Table of lattice parameter a and Young's modulus for crystals of space group P3m1

We calculated the lattice parameter a and Young's modulus of 7 crystals of space group P3m1 with LDA, using GPAW 26.7.0, and collected the results in the table below.

```
crystal     a (Å)  Young's modulus (GPa)
Al2SbAs     4.135                   84.9
Si2GeSnC2   3.462                  159.1
In3AsP2     4.158                   84.2
MgCdTe2     4.509                   36.4
AlIn2SbAs2  4.258                   70.8
GaAlAs2     3.973                  105.2
Zn2CdTe3    4.314                   57.6
```

The highest Young's modulus in the table belongs to Si2GeSnC2 (159.1 GPa), and the lowest to MgCdTe2 (36.4 GPa). Sorting the crystals by lattice parameter a gives exactly the reverse of the order by Young's modulus, with no exceptions.